Calculated minimum direct gap and ionisation energy for 9 films that contain oxygen are tabulated here. Method: SCAN, program: VASP. These calculations use structures previously relaxed with r2SCAN.

```
crystal        crystal structure    film  minimum direct gap (eV)  ionisation energy (eV)
HfO2(100)                 Pca2_1   7.8 Å                    4.539                     7.5
LaLuO3(11-20)               P3m1   7.5 Å                    3.465                     4.3
BaTeO3(001)               P2_1/m  20.3 Å                    3.076                     5.3
TiO2(010)                   Pbcn  11.2 Å                    2.944                     7.4
GeO2(001)               P4_12_12   7.2 Å                    2.734                     8.3
TaNbO5(010)               P2_1/m   9.6 Å                    2.441                     6.5
LiGaO2(100)               Pna2_1   8.1 Å                    2.365                     5.9
BiVO4(001)                I4_1/a   8.7 Å                    2.249                     7.5
Cd2Sn3O8(100)               C2/m  10.6 Å                    2.151                     6.6
```

Knowing the ionisation energy of a crystal here says little about its minimum direct gap. The ionisation energy ranges from 4.3 eV for LaLuO3(11-20) to 8.3 eV for GeO2(001).